## Computed band gaps of crystals of three elements

The table holds calculated band gaps. It covers 10 crystals of three elements. The method is MS1, and the program is VASP 6.6.1. The structures used here come from an earlier relaxation with HSE06. The mean atomic mass is not a result of the calculations. It follows from the formula.

| crystal | structure | mean atomic mass (u) | band gap (eV) |
|---|---|---|---|
| Mg2V2O7 | C2/m | 23.86 | 3.015 |
| MgVO3 | Cmcm | 24.65 | 2.230 |
| Sc5GaN6 | C2/m | 31.55 | 0.932 |
| Al2AsP | Pmn2_1 | 39.96 | 2.145 |
| GaInO3 | P6_3/mmc | 46.51 | 2.064 |
| GaCuS2 | I-42d | 49.35 | 1.164 |
| LuAlO3 | cubic perovskite | 49.99 | 3.425 |
| Mg3Hg2Se5 | I-4m2 | 86.90 | 0.864 |
| Sc2GeTe4 | I-4m2 | 96.13 | 0.488 |
| Pb5Te3Se2 | R-3m | 157.67 | 0.636 |

The band gaps mostly run against the mean atomic masses. A crystal with a higher mean atomic mass usually has a smaller band gap. Compare LuAlO3 with Sc5GaN6. The mean atomic mass of LuAlO3, 49.99 u, is higher than the 31.55 u of Sc5GaN6. The band gap of LuAlO3, 3.425 eV, is larger than the 0.932 eV of Sc5GaN6. This goes against the tendency. The mean band gap is 2.683 eV for the 4 crystals that contain oxygen. For the remaining crystals it is 1.038 eV. GaCuS2 and LuAlO3 have nearly the same mean atomic mass, 49.35 u and 49.99 u. Their band gaps differ clearly, at 1.164 eV and 3.425 eV. The band gap ranges from 0.488 eV for Sc2GeTe4 to 3.425 eV for LuAlO3.